Table of elastic constant C33, Debye temperature, mean nearest-neighbour distance and shear modulus for crystals of space group P3m1

Here you'll find 11 crystals of space group P3m1. For each, the elastic constant C33, Debye temperature, mean nearest-neighbour distance and shear modulus were calculated with PET-OMAD-S in UPET 0.3.1.

```
crystal,C33 (GPa),elastic Debye temperature (K),mean nearest-neighbour distance (Å),shear modulus (GPa)
Ga5BP2N4,334.09,554,1.9231,79.28
TiWSi2C4,398.32,524,1.9247,75.92
TiTa2MoC2,379.74,395,2.1403,87.40
Ga3InB2P6,232.62,437,2.1771,49.01
HfNbWC3,447.90,536,2.2141,159.61
Zn3Be2Hg3S8,158.16,270,2.2813,26.78
Zn2CdHgS4,124.82,245,2.3926,22.36
Ga6As5P,133.67,321,2.4246,38.07
AlGa2Sb2As,106.33,265,2.5519,28.98
AlGaBiAs,99.36,219,2.5567,22.76
Cd2HgTe3,64.08,140,2.8149,11.99
```

In most cases, the crystals with a higher Debye temperature also show a higher elastic constant C33. Ga5BP2N4 and TiWSi2C4 go against the trend. With 554 K against 524 K, Ga5BP2N4 has the higher Debye temperature, yet its elastic constant C33 of 334.09 GPa is lower than the 398.32 GPa of TiWSi2C4.